### Band gap and effective hole mass for a set of crystals that contain calcium

The table below lists the band gap and effective hole mass of 6 crystals that contain calcium, which we calculate with LDA in FLEUR MaX-R8.1. We use crystal structures that were relaxed beforehand with PBEsol. Band gaps calculated with LDA are usually smaller than measured ones.

```
crystal    structure  band gap (eV)  hole mass (mₑ)
CaMg2Sb2       P-3m1            0.7            0.20
Ca3P2          P-3m1            0.8            0.41
Ca3Te2Se       P-6m2            1.4            0.43
SrCaSn2O6      Fm-3m            1.5            0.98
Ca2TeSe       P4/mmm            1.5            0.31
CaSb2O6        P-31m            2.7            3.07
```

Where the effective hole mass is larger, the band gap is mostly larger too. Ca3Te2Se and Ca2TeSe go against this tendency: Ca3Te2Se has the larger effective hole mass (0.43 mₑ against 0.31 mₑ), yet its band gap is smaller (1.4 eV against 1.5 eV). The band gap ranges from 0.7 eV for CaMg2Sb2 to 2.7 eV for CaSb2O6.